# Results for films with (110) faces: ionisation energy, electron affinity and band gap

The table lists the ionisation energy, electron affinity and band gap of 11 films with (110) faces, calculated with r2SCAN in GPAW 26.7.0. Relaxation of the structures had been carried out beforehand with PBE.

\begin{tabular}{lrrrrr}
\hline
crystal & crystal structure & film & ionisation energy (eV) & electron affinity (eV) & band gap (eV) \\
\hline
ScPO4(110) & I4\_1/amd & 4.7 Å & 8.20 & 3.7 & 4.53 \\
BeS(110) & zinc blende & 5.2 Å & 6.79 & 4.1 & 2.69 \\
NaCl(110) & rock salt & 6.0 Å & 6.40 & 1.6 & 4.82 \\
GaP(110) & zinc blende & 11.7 Å & 5.61 & 4.2 & 1.46 \\
AlAs(110) & zinc blende & 6.1 Å & 5.61 & 5.0 & 0.58 \\
InP(110) & zinc blende & 12.6 Å & 5.43 & 4.1 & 1.33 \\
SiC(110) & zinc blende & 20.1 Å, H-capped & 5.26 & 3.3 & 1.93 \\
CsI(110) & CsCl type & 13.2 Å & 5.20 & 1.1 & 4.07 \\
GaAs(110) & zinc blende & 18.3 Å & 5.18 & 4.2 & 1.02 \\
SiGe(110) & zinc blende & 6.0 Å, H-capped & 4.88 & 3.1 & 1.79 \\
CsH(110) & CsCl type & 16.3 Å & 3.00 & 0.4 & 2.62 \\
\hline
\end{tabular}

Values of the band gap range from 0.58 eV for AlAs(110) to 4.82 eV for NaCl(110). On the whole, the electron affinity is smaller where the band gap is larger, although the tendency is not strict. The tendency does not hold for ScPO4(110) compared with CsH(110). With band gap values of 4.53 eV and 2.62 eV, their electron affinities are 3.7 eV and 0.4 eV, so the electron affinity of ScPO4(110) is larger.